Volume per atom, elastic constant C44 and density for a set of crystals of space group Fm-3m that contain tin

For 10 crystals of space group Fm-3m that contain tin, volume per atom, elastic constant C44 and density were computed with UPET 0.3.1 at the PET-OMat-S level and are collected below.

\begin{tabular}{lrrr}
\hline
crystal & volume per atom (Å³) & C44 (GPa) & density (g/cm³) \\
\hline
Al2SnPbO6 & 10.86 & 94 & 7.28 \\
Ti2SnPbO6 & 12.42 & 90 & 6.92 \\
Fe3Sn & 13.56 & 83 & 8.76 \\
InPd6Sn & 16.46 & 67 & 10.99 \\
InCu6Sn & 14.40 & 50 & 8.86 \\
SrSnBi2O6 & 16.70 & 34 & 7.16 \\
InAg6Sn & 19.21 & 25 & 9.52 \\
SnPb3 & 31.17 & 20 & 9.86 \\
CoSnF6 & 16.52 & 17 & 3.66 \\
Au3Sn & 19.79 & 9 & 14.89 \\
\hline
\end{tabular}

In general, volume per atom falls as elastic constant C44 rises in this set. Compared with CoSnF6, InAg6Sn has a higher elastic constant C44 (25 GPa versus 17 GPa) and yet a larger volume per atom (19.21 Å³ versus 16.52 Å³).